### A table of crystals that contain germanium: density, formation energy and c-axis Drude plasma energy

Here are 11 crystals that contain germanium, each with its density, formation energy and c-axis Drude plasma energy as calculated using PBEsol in VASP.

```json
[
  {"crystal": "Sc2GeS", "structure": "R-3m", "density (g/cm³)": 4.324, "formation energy (eV/atom)": -1.41, "c-axis Drude plasma energy (eV)": 2.43},
  {"crystal": "YRh2Ge2", "structure": "I4/mmm", "density (g/cm³)": 8.554, "formation energy (eV/atom)": -0.93, "c-axis Drude plasma energy (eV)": 5.25},
  {"crystal": "Hf2Ge", "structure": "I4/mcm", "density (g/cm³)": 12.695, "formation energy (eV/atom)": -0.72, "c-axis Drude plasma energy (eV)": 5.19},
  {"crystal": "Ni3PdSiGe", "structure": "P3m1", "density (g/cm³)": 8.951, "formation energy (eV/atom)": -0.47, "c-axis Drude plasma energy (eV)": 4.40},
  {"crystal": "Pd2SiGe", "structure": "P4/mmm", "density (g/cm³)": 8.819, "formation energy (eV/atom)": -0.36, "c-axis Drude plasma energy (eV)": 7.07},
  {"crystal": "LaGe2Sn2", "structure": "P-3m1", "density (g/cm³)": 6.690, "formation energy (eV/atom)": -0.34, "c-axis Drude plasma energy (eV)": 4.45},
  {"crystal": "W2Si3Ge", "structure": "P4mm", "density (g/cm³)": 10.550, "formation energy (eV/atom)": -0.33, "c-axis Drude plasma energy (eV)": 3.07},
  {"crystal": "LuNi2GeB2", "structure": "I4/mmm", "density (g/cm³)": 8.512, "formation energy (eV/atom)": -0.15, "c-axis Drude plasma energy (eV)": 5.02},
  {"crystal": "WGe2", "structure": "I4/mmm", "density (g/cm³)": 12.200, "formation energy (eV/atom)": -0.03, "c-axis Drude plasma energy (eV)": 4.17},
  {"crystal": "NbGe3", "structure": "I4/mmm", "density (g/cm³)": 7.688, "formation energy (eV/atom)": 0.06, "c-axis Drude plasma energy (eV)": 6.62},
  {"crystal": "TaWGe", "structure": "P3m1", "density (g/cm³)": 14.266, "formation energy (eV/atom)": 0.26, "c-axis Drude plasma energy (eV)": 4.42}
]
```

As far as this table goes, the c-axis Drude plasma energy and the density seem to be unrelated. No crystal in the table has a c-axis Drude plasma energy above that of Pd2SiGe, which comes to 7.07 eV, and none falls below that of Sc2GeS, at 2.43 eV.